Here we have 9 crystals that contain indium. For each one, the longitudinal speed of sound and estimated Vickers hardness were calculated with SevenNet-l3i5 in SevenNet.

```
crystal      structure  longitudinal speed of sound (km/s)  estimated Vickers hardness (GPa)
AlGa4InN6           Cm                                6.99                              13.0
AlGa3In2N6        P31m                                6.60                              11.5
InN           wurtzite                                5.40                               7.6
Ga4In4As3P5         Cm                                4.74                               5.3
AlInAsP           P3m1                                5.07                               4.9
Ga4InAs5         I-4m2                                4.30                               4.2
In2AsP           P-4m2                                4.17                               4.0
Ga2In4As5P          Cm                                4.13                               3.9
Ga4In2Sb5P          Pm                                3.41                               2.8
```

In the table, AlGa4InN6 has the highest longitudinal speed of sound. That value is 6.99 km/s. At the other end sits Ga4In2Sb5P, with 3.41 km/s. Put the estimated Vickers hardness next to the longitudinal speed of sound. Where the estimated Vickers hardness is higher, the longitudinal speed of sound is mostly higher as well. Ga4In4As3P5 and AlInAsP break the pattern. The estimated Vickers hardness of Ga4In4As3P5 is higher: 5.3 GPa against 4.9 GPa. But its longitudinal speed of sound is lower: 4.74 km/s against 5.07 km/s.